### Calculated band gaps for crystals with the cubic perovskite structure that contain oxygen

For 7 crystals with the cubic perovskite structure that contain oxygen we calculated the band gaps with LDA in Elk, and the table collects the results. The crystal structures were relaxed beforehand with PBEsol, and these calculations start from those structures. Unlike the other columns, the mean atomic mass is fixed by the formula alone.

| crystal | mean atomic mass (u) | band gap (eV) |
|---|---|---|
| BaTiO3 | 46.64 | 1.744 |
| BaSnO3 | 60.81 | 0.743 |
| SrTiO3 | 36.70 | 1.778 |
| CaTaO3 | 53.80 | 0.000 |
| SrTaO3 | 63.31 | 0.000 |
| CaZrO3 | 35.86 | 3.229 |
| BaTaO3 | 73.26 | 0.000 |

In general, a higher mean atomic mass comes with a smaller band gap in this table, with some exceptions. BaSnO3 and CaTaO3 go against the trend. BaSnO3 has the higher mean atomic mass of the two (60.81 u versus 53.80 u), but its band gap of 0.743 eV is larger than the 0.000 eV we get for CaTaO3.